The table lists the surface energy and mean nearest-neighbour distance of 17 films that contain oxygen. All values were calculated with rigid-ion Morse in LAMMPS 22 Jul 2025.

```json
[
  {"crystal": "ZrO2(001)", "crystal structure": "rutile", "film": "4.8 Å", "surface energy (J/m²)": 3.09, "mean nearest-neighbour distance (Å)": 2.021},
  {"crystal": "MgZnO2(010)", "crystal structure": "Cmmm", "film": "15.4 Å", "surface energy (J/m²)": 2.92, "mean nearest-neighbour distance (Å)": 1.929},
  {"crystal": "NiO(110)", "crystal structure": "rock salt", "film": "7.3 Å", "surface energy (J/m²)": 2.07, "mean nearest-neighbour distance (Å)": 2.039},
  {"crystal": "Mg3ZnO4(010)", "crystal structure": "C2/m", "film": "4.5 Å", "surface energy (J/m²)": 2.03, "mean nearest-neighbour distance (Å)": 2.056},
  {"crystal": "GeO2(001)", "crystal structure": "Pbcn", "film": "7.3 Å", "surface energy (J/m²)": 2.03, "mean nearest-neighbour distance (Å)": 1.813},
  {"crystal": "SnO2(110)", "crystal structure": "Pbcn", "film": "7.3 Å", "surface energy (J/m²)": 1.97, "mean nearest-neighbour distance (Å)": 1.988},
  {"crystal": "SiGeO4(010)", "crystal structure": "Cmmm", "film": "12.2 Å", "surface energy (J/m²)": 1.85, "mean nearest-neighbour distance (Å)": 1.778},
  {"crystal": "TiSnO4(010)", "crystal structure": "Cmmm", "film": "13.3 Å", "surface energy (J/m²)": 1.80, "mean nearest-neighbour distance (Å)": 1.948},
  {"crystal": "MnO(110)", "crystal structure": "rock salt", "film": "9.4 Å", "surface energy (J/m²)": 1.73, "mean nearest-neighbour distance (Å)": 2.165},
  {"crystal": "TiO2(010)", "crystal structure": "Pbca", "film": "4.6 Å", "surface energy (J/m²)": 1.72, "mean nearest-neighbour distance (Å)": 1.757},
  {"crystal": "MgSiO3(001)", "crystal structure": "C2/c", "film": "7.4 Å", "surface energy (J/m²)": 1.62, "mean nearest-neighbour distance (Å)": 1.668},
  {"crystal": "ZrTiO4(110)", "crystal structure": "C2/m", "film": "3.6 Å", "surface energy (J/m²)": 1.49, "mean nearest-neighbour distance (Å)": 1.899},
  {"crystal": "GdScO3(001)", "crystal structure": "Pnma", "film": "8.2 Å", "surface energy (J/m²)": 1.45, "mean nearest-neighbour distance (Å)": 2.131},
  {"crystal": "MgZn2O3(010)", "crystal structure": "Imm2", "film": "4.8 Å", "surface energy (J/m²)": 1.29, "mean nearest-neighbour distance (Å)": 1.913},
  {"crystal": "ZnO(10-10)", "crystal structure": "wurtzite", "film": "11.4 Å", "surface energy (J/m²)": 1.22, "mean nearest-neighbour distance (Å)": 1.933},
  {"crystal": "Mg4ZnO5(110)", "crystal structure": "I4/mmm", "film": "6.3 Å", "surface energy (J/m²)": 1.09, "mean nearest-neighbour distance (Å)": 2.099},
  {"crystal": "BaSrO2(110)", "crystal structure": "P4/mmm", "film": "13.6 Å", "surface energy (J/m²)": 0.53, "mean nearest-neighbour distance (Å)": 2.623}
]
```

Of all entries, BaSrO2(110) has the largest mean nearest-neighbour distance (2.623 Å). MgSiO3(001) has the smallest (1.668 Å). The surface energy shows no clear trend with the mean nearest-neighbour distance. With almost equal mean nearest-neighbour distances (2.021 Å and 2.056 Å), ZrO2(001) and Mg3ZnO4(010) still differ in surface energy: 3.09 J/m² against 2.03 J/m².